Calculated ionisation energy and band gap for films with (010) faces

This table contains 20 films with (010) faces with their ionisation energy and band gap, calculated with PBE in CP2K. Crystal structures were relaxed with PBEsol before these calculations.

```
crystal           crystal structure             film  ionisation energy (eV)  band gap (eV)
Si3Ge2Sn(010)                  Imm2  8.1 Å, H-capped                   4.210           0.89
Cd5HgTe3Se3(010)                 Cm           20.0 Å                   5.208           0.62
In3SbAsP(010)                  Imm2            4.4 Å                   4.807           1.01
ScTaO4(010)                    P2/c           11.4 Å                   7.008           4.04
Mg2CdO3(010)                   Immm            4.4 Å                   5.003           1.80
HfSnO4(010)                  P2_1/c            4.8 Å                   7.720           2.41
Al3As2P(010)                     Cc           17.9 Å                   5.538           0.96
BaTiAg2Se4(010)                I222            7.5 Å                   5.638           1.30
Al3Ga2P4N(010)                   Cm            3.7 Å                   6.041           2.36
Au2O3(010)                     Fdd2           12.8 Å                   6.544           0.23
YSc2In2N5(010)                 Immm            9.3 Å                   3.968           0.94
KY2AgO4(010)                   C2/m            5.1 Å                   3.235           1.21
GeSnTeSe(010)                    Cm           10.4 Å                   4.510           0.53
SiGe4Sn(010)                   Imm2  6.2 Å, H-capped                   4.478           1.00
TiO2(010)                      Pbcn            5.5 Å                   7.328           2.74
KLaC2O6(010)                   C2/m            7.6 Å                   6.569           3.52
BaSrI2F2(010)                P2_1/m            4.6 Å                   6.307           4.46
YTaO4(010)                     P2/c           16.3 Å                   7.648           4.14
AlGaIn3As5(010)                  Cm            4.2 Å                   5.234           1.64
SrCaSi(010)                    Pnma            9.8 Å                   2.746           0.34
```

Among the crystals listed, ionisation energy is highest for HfSnO4(010) and lowest for SrCaSi(010), with 7.720 eV and 2.746 eV respectively. In most cases, the higher the ionisation energy, the larger the band gap.

The tendency does not hold for Au2O3(010) compared with KY2AgO4(010). Although Au2O3(010) has the higher ionisation energy (6.544 eV, against 3.235 eV for KY2AgO4(010)), its band gap of 0.23 eV is smaller than the 1.21 eV of KY2AgO4(010). Another case: HfSnO4(010) has a higher ionisation energy than BaSrI2F2(010) (7.720 eV vs. 6.307 eV), while the band gap of HfSnO4(010) (2.41 eV) is smaller than that of BaSrI2F2(010) (4.46 eV). With ionisation energy values of 7.720 eV and 7.648 eV, HfSnO4(010) and YTaO4(010) are close in ionisation energy. Their band gap differs clearly: 2.41 eV against 4.14 eV. The 3 crystals that contain silicon have a mean ionisation energy of 3.811 eV. For the others, the mean is 5.783 eV.